# Films with (010) faces, calculated electron affinity, band gap and surface energy

The table holds electron affinity, band gap and surface energy for 16 films with (010) faces. The values come from r2SCAN calculations run in GPAW 26.7.0.

```
crystal          crystal structure    film  electron affinity (eV)  band gap (eV)  surface energy (J/m²)
HfSiO4(010)                   Cmmm   6.6 Å                     4.8           2.75                    1.1
AlB3P2N2(010)                   Cm   4.6 Å                     4.8           0.70                    0.9
Ge2SiN4(010)                P2_1/m   7.6 Å                     4.7           1.33                    2.5
SiGeO4(010)                     Pc  21.2 Å                     4.7           3.61                    1.7
SnSiO4(010)               P2_12_12   4.9 Å                     4.7           3.72                    0.9
Cd3SeS2(010)                  Imm2  12.6 Å                     4.4           1.65                    0.5
Ge2TeSe(010)                    Cm   6.1 Å                     4.3           0.94                    0.4
Ga2InAs3(010)                 Imm2  18.7 Å                     4.2           0.96                    0.7
Al6SbAs3P2(010)                 Cm  12.1 Å                     3.7           1.76                    0.8
CuAgS(010)                    Pnma   5.9 Å                     3.7           1.74                    0.3
ZrHfO4(010)                     Pc   5.0 Å                     3.6           3.94                    1.8
Ba2TaBiO6(010)                C2/m   9.1 Å                     3.4           1.06                    0.9
Sr2PdO3(010)                  Immm   7.9 Å                     3.0           0.40                    1.2
CaCl2(010)                    Pnnm  19.2 Å                     2.3           5.82                    0.3
Y2O3(010)                     Pccn  18.2 Å                     1.5           2.44                    0.7
CsO(010)                      Immm  12.7 Å                     0.7           1.64                    0.2
```

Here band gap and electron affinity vary without a clear connection.